The table below lists the lattice parameter b and mean nearest-neighbour distance of 7 crystals of space group C222 that contain germanium, calculated with optB88-vdW in SIESTA 5.4.2. The mean atomic mass needs no calculation, since it follows from the formula alone.

\begin{tabular}{lrrr}
\hline
crystal & b (Å) & mean atomic mass (u) & mean nearest-neighbour distance (Å) \\
\hline
Ti3Si4Ge2 & 8.389 & 44.58 & 2.61 \\
Ge2BiSb3S8 & 11.024 & 69.71 & 2.75 \\
TiTa2Si4Ge2 & 8.471 & 74.15 & 2.61 \\
Ta3Si4Ge2 & 8.525 & 88.94 & 2.60 \\
Ge2BiSb3Se8 & 11.451 & 96.52 & 2.86 \\
Sc4GeSnTe8 & 11.918 & 99.43 & 2.92 \\
Ge2BiSb3Te8 & 12.236 & 124.31 & 3.04 \\
\hline
\end{tabular}

Crystals with a higher mean atomic mass tend to have a larger lattice parameter b as well, although the trend is not perfect. The trend does not hold everywhere. Compare TiTa2Si4Ge2 and Ge2BiSb3S8, with a mean atomic mass of 74.15 u and 69.71 u respectively. Although TiTa2Si4Ge2 has the higher mean atomic mass, its lattice parameter b of 8.471 Å is smaller than the 11.024 Å found for Ge2BiSb3S8. Averaged over the 3 crystals that contain silicon, the lattice parameter b is 8.462 Å. The remaining crystals average 11.657 Å. The series Ge2BiSb3S8 11.024 Å, Ge2BiSb3Se8 11.451 Å, Ge2BiSb3Te8 12.236 Å differs in one element only, taken successively down its group. Along it, the lattice parameter b rises each time.